The data set contains 10 films that contain niobium. For each, the density of states near the Fermi level and mean nearest-neighbour distance were calculated with LDA, using GPAW.

```json
[
  {"crystal": "Ta3Nb2(001)", "crystal structure": "C2/m", "film": "5.1 Å", "DOS within 0.2 eV of the Fermi level (states/eV per atom)": 1.077, "mean nearest-neighbour distance (Å)": 2.69},
  {"crystal": "NbW(100)", "crystal structure": "–", "film": "10 Å, Nb at the surface", "DOS within 0.2 eV of the Fermi level (states/eV per atom)": 1.215, "mean nearest-neighbour distance (Å)": 2.67},
  {"crystal": "Nb2ReW3(100)", "crystal structure": "–", "film": "10 Å, Re at the surface", "DOS within 0.2 eV of the Fermi level (states/eV per atom)": 1.147, "mean nearest-neighbour distance (Å)": 2.63},
  {"crystal": "NbSi2(0001)", "crystal structure": "–", "film": "9 Å, Nb at the surface", "DOS within 0.2 eV of the Fermi level (states/eV per atom)": 0.772, "mean nearest-neighbour distance (Å)": 2.55},
  {"crystal": "NbNiSi(110)", "crystal structure": "half-Heusler", "film": "9.8 Å", "DOS within 0.2 eV of the Fermi level (states/eV per atom)": 0.428, "mean nearest-neighbour distance (Å)": 2.35},
  {"crystal": "Nb2GaC(10-10)", "crystal structure": "P6_3/mmc", "film": "10.7 Å", "DOS within 0.2 eV of the Fermi level (states/eV per atom)": 0.543, "mean nearest-neighbour distance (Å)": 2.27},
  {"crystal": "TaNbC2(11-20)", "crystal structure": "R-3m", "film": "9.4 Å", "DOS within 0.2 eV of the Fermi level (states/eV per atom)": 0.396, "mean nearest-neighbour distance (Å)": 2.14},
  {"crystal": "TaNbW2O8(010)", "crystal structure": "Cmmm", "film": "7.0 Å", "DOS within 0.2 eV of the Fermi level (states/eV per atom)": 0.349, "mean nearest-neighbour distance (Å)": 1.93},
  {"crystal": "TiNbO4(010)", "crystal structure": "Cmmm", "film": "10.0 Å", "DOS within 0.2 eV of the Fermi level (states/eV per atom)": 0.584, "mean nearest-neighbour distance (Å)": 1.91},
  {"crystal": "NbSiC2(10-10)", "crystal structure": "P6_3mc", "film": "5.5 Å", "DOS within 0.2 eV of the Fermi level (states/eV per atom)": 0.471, "mean nearest-neighbour distance (Å)": 1.87}
]
```

As a tendency, the mean nearest-neighbour distance is larger for crystals whose density of states near the Fermi level is higher. The tendency does not hold for TiNbO4(010) and NbNiSi(110). Although the density of states near the Fermi level of TiNbO4(010) is higher (0.584 states/eV per atom compared with 0.428 states/eV per atom), its mean nearest-neighbour distance, 1.91 Å, is smaller than that of NbNiSi(110), 2.35 Å. Another exception is found for NbSiC2(10-10) and TaNbC2(11-20). Of the two, NbSiC2(10-10) has the higher density of states near the Fermi level, at 0.471 states/eV per atom against 0.396 states/eV per atom, while its mean nearest-neighbour distance (1.87 Å) is smaller than that of TaNbC2(11-20) (2.14 Å). Within the table, the density of states near the Fermi level is highest for NbW(100), at 1.215 states/eV per atom, and lowest for TaNbW2O8(010), at 0.349 states/eV per atom. The 3 crystals that contain carbon have a mean density of states near the Fermi level of 0.470 states/eV per atom, compared with 0.796 states/eV per atom for the others.